## Crystals of space group R3 that contain germanium: band gaps

Values of band gaps were computed with PBE in Quantum ESPRESSO for 11 crystals of space group R3 that contain germanium. They are listed below. All structures used here had previously been relaxed with PBEsol. The mean atomic mass depends only on the formula and is therefore not a calculated result.

```
crystal,mean atomic mass (u),band gap (eV)
Mg2SiGeO6,24.53,4.673
Mg2TiGeO6,26.51,3.162
Mg2GeSnO6,33.59,2.652
SiGeSn2O6,43.41,2.035
MgCdGeSnO6,42.40,1.646
Cd2GeSnO6,51.22,0.920
SiGe,50.36,0.395
Ni3PtGe4,82.71,0.000
Co4Si3Ge,49.08,0.000
Co3NiSi3Ge,49.05,0.000
Pd4Si3Ge,72.82,0.000
```

The mean band gap is 3.033 eV for the 4 crystals that contain magnesium and 0.479 eV for all other crystals in the table. There is a tendency for the band gap to be smaller in crystals whose mean atomic mass is higher. One exception is Cd2GeSnO6. Its mean atomic mass is higher than that of Co3NiSi3Ge (51.22 u against 49.05 u), but its band gap, 0.920 eV, is larger than that of Co3NiSi3Ge, 0.000 eV.